## Values of change in volume per atom, distance to the site's neighbours and maximum gap near the Fermi level for point defects in crystals that contain titanium

The change in volume per atom, distance to the site's neighbours and maximum gap near the Fermi level shown here for 10 point defects in crystals that contain titanium come from HSE06 calculations run in the unnamed plane-wave code.

\begin{tabular}{lrrrrr}
\hline
crystal & crystal structure & defect & change in volume (\%) & mean distance to neighbours (Å) & max. gap near the Fermi level (eV) \\
\hline
TiO2 & I4\_1/amd & 10\% Pd & 0.4 & 1.97 & 3.318 \\
SrTiO3 & I4/mcm & Bi-doped, cell of 40 atoms & 3.7 & 2.13 & 1.606 \\
TiFe4Si3 & P4/mmm & N-doped, cell of 32 atoms & 1.1 & 2.31 & 0.653 \\
CaTiGeO5 & C2/c & Ga-doped, cell of 32 atoms & 1.2 & 1.84 & 3.419 \\
TiS2 & Fd-3m & 12.5\% Se & 0.9 & 2.56 & 0.581 \\
Sr3Ti2O7 & I4/mmm & S-doped, cell of 48 atoms & 2.8 & 2.33 & 2.892 \\
MgTi2O5 & Cmcm & S-doped, cell of 48 atoms & 2.5 & 2.36 & 3.519 \\
BaTiO3 & R3m & Ca-doped, cell of 45 atoms & -1.4 & 2.79 & 4.057 \\
Sr2TiO4 & I4/mmm & 12.5\% Se & 30.1 & 3.03 & 3.227 \\
PbTiO3 & P4mm & Si-doped, cell of 30 atoms & 7.0 & 2.42 & 0.912 \\
\hline
\end{tabular}

For this set, the distance to the site's neighbours and the change in volume per atom look largely unrelated. At 3.03 Å, the distance to the site's neighbours of Sr2TiO4 with 12.5% Se is the largest distance to the site's neighbours here. The smallest distance to the site's neighbours is that of Ga-doped CaTiGeO5, at 1.84 Å.